For 14 crystals that contain niobium, we calculated the volume per atom, basal-plane product of resistivity and mean free path and density with PBEsol, using VASP, and collect the results in the following table. Unlike the other columns, the mean atomic mass does not come from the calculations but simply from the formula.

```
crystal    structure  volume per atom (Å³)  basal-plane product of resistivity and mean free path (×10⁻¹⁶ Ω m²)  density (g/cm³)  mean atomic mass (u)
NbVN2          P-6m2                   9.6                                                                 19.8            7.464                 42.97
NbVBC           P3m1                  10.3                                                                  7.8            6.730                 41.67
TiNbCN          P3m1                  10.5                                                                  9.3            6.589                 41.70
Nb2WCN2        P-6m2                  10.6                                                                 17.0           10.672                 68.28
TiNbN           P3m1                  12.7                                                                 32.3            6.742                 51.59
NbCu2Ir       P4/mmm                  13.7                                                                  5.7           12.464                103.05
Nb2C           P-3m1                  13.8                                                                 18.8            7.939                 65.94
NbPd3         I4/mmm                  14.9                                                                 11.5           11.447                103.04
NbRe2      CdI2 type                  15.4                                                                  5.4           16.695                155.11
Nb2Ru         I4/mmm                  16.1                                                                  7.7            9.835                 95.63
Ta2NbMo3      P4/mmm                  16.3                                                                  6.6           12.596                123.78
NbGe3         I4/mmm                  16.8                                                                  8.0            7.688                 77.70
HfTaNbSi3       I4mm                  17.2                                                                 10.7            8.633                 89.43
Ta5Nb          P-3m1                  17.7                                                                  5.0           15.640                166.28
```

The basal-plane product of resistivity and mean free path is largest for TiNbN (32.3 ×10⁻¹⁶ Ω m²) and smallest for Ta5Nb (5.0 ×10⁻¹⁶ Ω m²). In most cases, a higher mean atomic mass goes together with a smaller basal-plane product of resistivity and mean free path. Nb2WCN2 is an exception to this trend: its mean atomic mass is higher than that of NbVBC (68.28 u against 41.67 u), yet its basal-plane product of resistivity and mean free path is larger (17.0 ×10⁻¹⁶ Ω m² against 7.8 ×10⁻¹⁶ Ω m²). The 4 crystals that contain nitrogen have a mean basal-plane product of resistivity and mean free path of 19.6 ×10⁻¹⁶ Ω m², compared with 8.7 ×10⁻¹⁶ Ω m² for the remaining crystals.